For 10 crystals that contain lead, the Debye temperature, density and mean nearest-neighbour distance were calculated in SevenNet 0.13.0 at the SevenNet-0 level and are listed in the table.

```
crystal	elastic Debye temperature (K)	density (g/cm³)	mean nearest-neighbour distance (Å)
ThPb3 (Cu3Au type)	103	11.854	3.484
Ba2Hf3PbO9 (P4/mmm)	435	8.758	2.262
HfTi2Pb3O9 (Cmm2)	299	8.345	2.035
Ba4Sn3PbO12 (Im-3m)	433	7.154	2.271
La4Sn3PbO4 (I4mm)	174	6.823	2.625
KPb2 (cubic Laves)	113	6.782	3.594
Ge5SnPb4 (I-4m2)	123	6.578	2.769
PbSbAsO6 (P312)	348	6.450	1.979
CdSi2PbO7 (C2)	398	5.636	1.746
Sn3PbS4 (Pm-3m)	215	5.635	2.942
```

There is a general tendency for the mean nearest-neighbour distance to be smaller in crystals where the Debye temperature is higher. Ba2Hf3PbO9 and PbSbAsO6 break the pattern. Ba2Hf3PbO9 has the higher Debye temperature, 435 K to 348 K, but its mean nearest-neighbour distance is larger, 2.262 Å to 1.979 Å. Of all entries, Ba2Hf3PbO9 reaches the highest Debye temperature with 435 K, while ThPb3 stays at 103 K, the lowest value listed.